We calculated the band gaps of 8 crystals that contain potassium with HSE06, using Quantum ESPRESSO 7.5, and collect the results here. Structure relaxation had been done separately, with r2SCAN. The mean atomic mass is not a result of the calculations. It follows directly from the formula.

<table>
<tr><th>crystal</th><th>structure</th><th>band gap (eV)</th><th>mean atomic mass (u)</th></tr>
<tr><td>KCaF3</td><td>cubic perovskite</td><td>8.3</td><td>27.2</td></tr>
<tr><td>K2NiF6</td><td>Fm-3m</td><td>4.2</td><td>27.9</td></tr>
<tr><td>KNaNiF6</td><td>F-43m</td><td>4.1</td><td>26.1</td></tr>
<tr><td>K3PCl6</td><td>Fm-3m</td><td>3.8</td><td>36.1</td></tr>
<tr><td>KNa2CuO2</td><td>I4mm</td><td>3.1</td><td>30.1</td></tr>
<tr><td>K2NiCl4</td><td>P4/mmm</td><td>2.7</td><td>39.8</td></tr>
<tr><td>K2Na2I2O</td><td>I4/mmm</td><td>2.7</td><td>56.3</td></tr>
<tr><td>KS</td><td>P-62m</td><td>2.6</td><td>35.6</td></tr>
</table>

The band gap spans from 2.6 eV for KS to 8.3 eV for KCaF3. The band gap and the mean atomic mass tend to move in opposite directions, so a larger band gap usually comes with a lower mean atomic mass.

One exception is K2NiCl4, with a band gap of 2.7 eV and a mean atomic mass of 39.8 u, compared with KS, with a band gap of 2.6 eV and a mean atomic mass of 35.6 u. Its band gap is larger, but its mean atomic mass is higher. If we split the table, the 3 crystals that contain fluorine come to a mean band gap of 5.5 eV, compared with 3.0 eV for the remaining ones.